### Calculated minimum direct gap, density and lattice parameter a for crystals of space group P4_2/nmc

For 6 crystals of space group P4_2/nmc, the minimum direct gap, density and lattice parameter a were computed at the r2SCAN+D3(BJ) level in VASP and are listed here. The mean atomic mass in the table was taken from the formula, not calculated.

```
crystal,minimum direct gap (eV),density (g/cm³),mean atomic mass (u),a (Å)
GeS2,1.791,3.41,45.6,3.48
ZrSe2,0.837,5.81,83.1,4.62
SiS2,2.336,2.47,30.7,3.36
SnS2,1.474,3.91,60.9,3.76
HgBr2,1.690,6.04,120.1,4.19
HgI2,1.485,6.14,151.5,4.42
```

The minimum direct gap ranged from 0.837 eV for ZrSe2 to 2.336 eV for SiS2. As a tendency, a larger lattice parameter a went with a smaller minimum direct gap in this table. The trend did not hold for HgBr2 and SnS2: HgBr2 had the larger lattice parameter a (4.19 Å, against 3.76 Å for SnS2), but its minimum direct gap, 1.690 eV, was larger than that of SnS2, 1.474 eV. Averaged over the 3 crystals that contain sulfur, the minimum direct gap was 1.867 eV. For the remaining crystals the mean was 1.337 eV. Along SiS2 2.336 eV, GeS2 1.791 eV, SnS2 1.474 eV, with one element stepping down its group, each step lowered the minimum direct gap.